Using VASP and PBEsol, we calculated the maximum gap near the Fermi level, substitution energy, maximum atomic spin moment and distance to the site's neighbours for 10 phosphorus-doped crystals, and the table shows the results.

```
crystal	crystal structure	defect	max. gap near the Fermi level (eV)	substitution energy (eV)	max. spin moment of an atom (μB)	mean distance to neighbours (Å)
RbTlO	P4/nmm	P-doped, cell of 24 atoms	0.3	3.32	0.19	2.73
Cs2S3	Cmc2_1	P-doped, cell of 30 atoms	0.6	0.20	0.23	2.08
Pt3Se5S	–	P-doped, sheet, cell of 36 atoms	0.6	0.91	0.19	2.33
NaS	P6_3/mmc	P-doped, +1% biaxial strain in the (0001) plane, cell of 32 atoms	0.7	1.78	0.24	2.15
K3SbSe4	R3c	P-doped, cell of 32 atoms	0.9	2.42	0.31	2.44
AlCuO2	P6_3/mmc	P-doped, cell of 32 atoms	1.2	7.58	0.25	2.22
Ca3CdO4	Cmmm	P-doped, cell of 32 atoms	1.3	6.92	0.31	2.59
SiO2	P4_2/mnm	P-doped, cell of 24 atoms	1.3	9.80	0.40	2.08
Li3TaO4	C2/c	P-doped, cell of 32 atoms	1.5	7.46	0.32	2.39
SiCO4	I4_1md	P-doped, cell of 24 atoms	1.5	6.59	0.25	1.61
```

The maximum atomic spin moment generally follows the substitution energy. Crystals with a higher substitution energy mostly show a larger maximum atomic spin moment, even if not all of them do. P-doped RbTlO and P-doped NaS go against this trend. P-doped RbTlO has the higher substitution energy (3.32 eV against 1.78 eV), yet its maximum atomic spin moment is smaller, at 0.19 μB against 0.24 μB. The comparison of P-doped AlCuO2 with P-doped K3SbSe4 also goes against the trend. The substitution energy of P-doped AlCuO2 is higher (7.58 eV versus 2.42 eV), while its maximum atomic spin moment (0.25 μB) is smaller than that of P-doped K3SbSe4 (0.31 μB). P-doped SiO2 has the highest substitution energy in the table, at 9.80 eV, and P-doped Cs2S3 the lowest, at 0.20 eV. Averaged over the 6 crystals that contain oxygen, the substitution energy is 6.95 eV. Averaged over all the others, it is 1.33 eV. All defects are taken as neutral. Their energies assume that atoms are exchanged with the pure elements.